Here are 14 crystals of space group Pm that contain silicon with their shear modulus, formation energy and Debye temperature. The values come from PET-MAD-S 1.6 calculations run in UPET 0.3.1. No calculation is behind the mean atomic mass. It is read off the formula.

| crystal | shear modulus (GPa) | formation energy (eV/atom) | elastic Debye temperature (K) | mean atomic mass (u) |
|---|---|---|---|---|
| Hf3Si3N8 | 32.6 | -1.369 | 318.73 | 52 |
| Zr3Si3N8 | 33.3 | -1.312 | 403.13 | 34 |
| Zr3TiPt4Si4 | 83.8 | -1.185 | 372.31 | 101 |
| LaZr3Si4 | 69.7 | -0.828 | 432.96 | 66 |
| HfTi7Si8 | 94.5 | -0.801 | 575.11 | 46 |
| ZrNb3Si4 | 107.5 | -0.742 | 543.23 | 60 |
| HfTi3Si2Ge2 | 81.1 | -0.704 | 452.67 | 65 |
| Ti2PtMoSi4 | 55.1 | -0.491 | 382.53 | 62 |
| Zr2Ta2Si3Ge | 72.3 | -0.402 | 376.15 | 88 |
| Si7SnC8 | 160.0 | -0.135 | 948.04 | 26 |
| Si4GeSn3 | 33.0 | 0.133 | 309.03 | 68 |
| Si5Sn7 | 29.1 | 0.148 | 269.00 | 81 |
| Si5Ge5SnC | 47.9 | 0.219 | 401.14 | 53 |
| Si5C7 | 190.5 | 0.485 | 1176.62 | 19 |

Debye temperature and shear modulus tend to move together here. The crystals with a higher Debye temperature mostly show a higher shear modulus. Compare Zr3Si3N8 and Zr3TiPt4Si4: Zr3Si3N8 has a Debye temperature of 403.13 K and Zr3TiPt4Si4 one of 372.31 K, so Zr3Si3N8 has the higher Debye temperature. Its shear modulus is lower, though: 33.3 GPa for Zr3Si3N8, 83.8 GPa for Zr3TiPt4Si4. A further exception: Si5Ge5SnC has a higher Debye temperature than Zr2Ta2Si3Ge (401.14 K and 376.15 K), and still its shear modulus of 47.9 GPa is lower than the 72.3 GPa of Zr2Ta2Si3Ge.